The table below lists the minimum direct gap, electron affinity and ionisation energy of 12 films with (0001) faces, all of which were calculated with PBE in SIESTA 5.4.2. The geometries entering these calculations come from an earlier relaxation with PBEsol.

```
crystal	crystal structure	film	minimum direct gap (eV)	electron affinity (eV)	ionisation energy (eV)
Ge(0001)	P6_3/mmc	13.2 Å, H-capped	0.365	3.9	4.30
Si3N4(0001)	P6_3/m	4.4 Å	1.301	4.6	5.78
GaInO3(0001)	R-3	14.1 Å	1.827	4.3	6.15
CdSnO3(0001)	R-3	5.0 Å	2.043	4.0	6.02
Al8In2O15(0001)	–	11 Å, In at the surface	2.248	2.2	4.48
Ga2O3(0001)	R-3c	9.0 Å	2.979	3.9	6.85
MgTi2SnO6(0001)	–	9 Å, Sn at the surface	3.079	2.8	5.64
Y2O3(0001)	R-3c	7.5 Å	3.470	0.8	4.05
AlGaO3(0001)	R-3	13.3 Å	3.823	2.8	6.62
La2O3(0001)	P-3m1	12.1 Å	4.138	1.3	5.37
Sc2O3(0001)	R-3c	7.1 Å	4.984	3.5	8.34
Al2O3(0001)	–	11 Å, Al at the surface	5.021	1.6	6.64
```

Among these crystals, Al2O3(0001) has the largest minimum direct gap, at 5.021 eV, while Ge(0001) has the smallest, at 0.365 eV. Looking across the table, the electron affinity and the minimum direct gap mostly move in opposite directions, so that a larger electron affinity usually comes with a smaller minimum direct gap. The comparison between Sc2O3(0001) and Al8In2O15(0001) runs the other way. Although the electron affinity of Sc2O3(0001) is larger, at 3.5 eV against 2.2 eV, its minimum direct gap is larger, at 4.984 eV against 2.248 eV.